## Calculated band gap and effective hole mass of crystals of three elements

The band gap and effective hole mass reported here for 6 crystals of three elements are calculated values. I obtained them with vdW-DF-cx, as implemented in VASP 6.6.1, and list them in the table.

```
crystal           band gap (eV)  hole mass (mₑ)
ScAuO2 (R-3m)               1.8             0.4
GeSiC2 (P-4m2)              1.4             0.4
GaInS2 (P6_3mc)             1.1             0.3
LiSbTe2 (R-3m)              0.7             0.6
GaInSe2 (P6_3mc)            0.4             0.1
InSbSe3 (R3m)               0.4             0.4
```

I find a mean band gap of 0.6 eV for the 3 crystals that contain indium, and of 1.3 eV for the rest. I see no systematic connection between the band gap and the effective hole mass in these data.